Below are Drude plasma energy, minimum optical phonon frequency and c-axis product of resistivity and mean free path for 7 crystals of the WC type. The values were computed with PBEsol, using GPAW.

| crystal | Drude plasma energy (eV) | min. optical phonon at Γ (cm⁻¹) | c-axis product of resistivity and mean free path (×10⁻¹⁶ Ω m²) |
|---|---|---|---|
| VN | 1.73 | 578 | 57.0 |
| WC | 3.31 | 595 | 27.8 |
| MoP | 5.54 | 411 | 8.8 |
| CoCu | 6.42 | 126 | 8.7 |
| WP | 6.00 | 405 | 8.2 |
| NbC | 5.52 | 505 | 8.0 |
| RuMo | 7.31 | 141 | 7.3 |

As a tendency, Drude plasma energy is lower in crystals whose minimum optical phonon frequency is higher. WC and VN depart from this. The minimum optical phonon frequency of WC is higher (595 cm⁻¹ against 578 cm⁻¹), but its Drude plasma energy is higher (3.31 eV against 1.73 eV). The minimum optical phonon frequency of WC, 595 cm⁻¹, is the highest in the table. That of CoCu, 126 cm⁻¹, is the lowest.